We calculated the volume per atom and density for 12 crystals of space group P2_1/c with PET-OMAD-S+D3(BJ) in UPET, and the results are listed below. The mean atomic mass only depends on which atoms are in the formula, so it is not part of the calculated results. A word of caution: whether all of these crystals can be made is not something these calculations can show. Some of them are only on paper.

| crystal | volume per atom (Å³) | mean atomic mass (u) | density (g/cm³) |
|---|---|---|---|
| MgH6C2 | 7.9 | 6.0 | 1.275 |
| NaBH4O4 | 8.2 | 10.2 | 2.063 |
| SiGeO4 | 8.5 | 27.5 | 5.364 |
| H3CF | 9.0 | 6.8 | 1.252 |
| SnSiO4 | 9.7 | 35.1 | 6.025 |
| H2C4SN | 11.0 | 12.0 | 1.818 |
| YScAl2O6 | 11.1 | 28.4 | 4.262 |
| SnH20Se2C8Cl4 | 11.1 | 15.3 | 2.293 |
| HfO2 | 11.1 | 70.2 | 10.514 |
| ZrO2 | 11.3 | 41.1 | 6.036 |
| ZnGeN2 | 11.7 | 41.5 | 5.889 |
| CuP2 | 15.0 | 41.8 | 4.633 |

There is a tendency here: a higher density usually goes along with a higher mean atomic mass. SnSiO4 and CuP2 go against this. With 6.025 g/cm³, SnSiO4 has the higher density (for CuP2 it is 4.633 g/cm³), but the mean atomic mass of SnSiO4, 35.1 u, is lower than that of CuP2, 41.8 u. You might expect the crystal with heavier atoms to be denser. For CuP2 and SnSiO4 it goes the other way, because the atoms of CuP2 take up more room (15.0 Å³ against 9.7 Å³). Density is simply mean atomic mass divided by volume per atom, so the volume wins here. The 5 crystals that contain hydrogen have a mean density of 1.740 g/cm³. For the others, the mean is 6.103 g/cm³. The density runs from 1.252 g/cm³ for H3CF up to 10.514 g/cm³ for HfO2.